Effective hole mass, density and band gap of crystals that contain magnesium

What follows are the calculated effective hole mass, density and band gap of 12 crystals that contain magnesium. The method was r2SCAN, and the program was VASP. The mean atomic mass is not a computed result. It follows directly from each formula.

<table>
<tr><th>crystal</th><th>structure</th><th>hole mass (mₑ)</th><th>density (g/cm³)</th><th>mean atomic mass (u)</th><th>band gap (eV)</th></tr>
<tr><td>MgPbSe2</td><td>I4/mcm</td><td>0.3</td><td>6.552</td><td>97.4</td><td>0.3</td></tr>
<tr><td>MgZnCd2O4</td><td>Cmc2_1</td><td>0.7</td><td>5.624</td><td>47.3</td><td>1.0</td></tr>
<tr><td>MgCd3Te4</td><td>Amm2</td><td>0.3</td><td>5.192</td><td>109.0</td><td>1.5</td></tr>
<tr><td>MgHgS2</td><td>R-3m</td><td>1.1</td><td>4.982</td><td>72.3</td><td>1.9</td></tr>
<tr><td>MgZn2BeTe4</td><td>P3m1</td><td>0.4</td><td>4.941</td><td>84.3</td><td>2.2</td></tr>
<tr><td>Mg3Zn3Cd2Te8</td><td>Cmm2</td><td>0.3</td><td>4.903</td><td>94.7</td><td>2.0</td></tr>
<tr><td>MgCd2Se3</td><td>Cmc2_1</td><td>0.4</td><td>4.809</td><td>81.0</td><td>1.7</td></tr>
<tr><td>Mg5ZnSe6</td><td>Cmmm</td><td>0.5</td><td>4.537</td><td>55.1</td><td>1.1</td></tr>
<tr><td>Mg4Te3Se</td><td>I-42m</td><td>0.5</td><td>3.665</td><td>69.9</td><td>2.9</td></tr>
<tr><td>Mg3BeSe4</td><td>P-43m</td><td>0.6</td><td>3.480</td><td>49.7</td><td>3.4</td></tr>
<tr><td>MgSe</td><td>P6_3mc</td><td>0.6</td><td>3.274</td><td>51.6</td><td>3.3</td></tr>
<tr><td>MgAl2C2</td><td>P-3m1</td><td>0.6</td><td>2.993</td><td>20.5</td><td>2.1</td></tr>
</table>

There is a clear tendency here. The density is usually lower when the band gap is larger. MgHgS2 and Mg5ZnSe6 go against this tendency. MgHgS2 has the larger band gap, 1.9 eV against 1.1 eV. Yet its density is higher, 4.982 g/cm³ against 4.537 g/cm³. At the top of the band gap scale sits Mg3BeSe4, with 3.4 eV. At the bottom sits MgPbSe2, with 0.3 eV.